Calculations with PBEsol in GPAW give the net spin moment per atom and degree of spin polarisation near the Fermi level of 19 crystals of four elements, collected in the table below. Before these calculations, the crystal structures had been relaxed with PBE. The mean atomic mass is not a result of the calculations. It follows directly from the chemical formula.

```
crystal             net moment per atom (μB)  degree of spin polarisation (%)  mean atomic mass (u)
MnFePdPt (Pmmm)                         1.87                             55.4                 103.1
Fe4CoNi4Pt (Pm)                         1.53                             52.4                  71.2
Fe5NiGeSn (Amm2)                        1.44                             17.6                  66.2
FeNiPdPt (Pmmm)                         1.18                             56.1                 104.0
Mn2CuAuAs2 (P-4m2)                      1.12                              5.8                  86.7
AlFeNiRu (F-43m)                        1.01                             62.9                  60.6
Li2MnFeO4 (I-4m2)                       1.00                             43.6                  23.6
Y2MnCrO6 (P-6m2)                        0.70                             99.7                  38.1
In2Co2AgAu (P-6m2)                      0.47                             66.0                 108.7
YFeAsS (P4/nmm)                         0.46                             54.9                  62.9
Li2FeNiO4 (I-4m2)                       0.45                             37.0                  24.1
SrFeNO2 (P4/mmm)                        0.42                              8.5                  37.9
K2RuBr3Cl3 (R3m)                        0.22                             99.9                  58.4
Sr2RuSnO6 (I4/m)                        0.20                             99.4                  49.1
TiCoRuW (P4mm)                          0.16                              7.2                  97.9
CeTi2Ga2Sb (P4mm)                       0.13                             44.1                  82.8
Sr2NbRuO6 (I4/m)                        0.09                             69.8                  46.5
RbAlCuN2 (P-4m2)                        0.07                             16.8                  40.8
Rb4CoAuC4 (P-3m1)                       0.03                             67.1                  64.6
```

No clear pattern links net spin moment per atom and degree of spin polarisation near the Fermi level among these crystals. K2RuBr3Cl3 tops the list for degree of spin polarisation near the Fermi level with 99.9 %, while Mn2CuAuAs2 comes last with 5.8 %.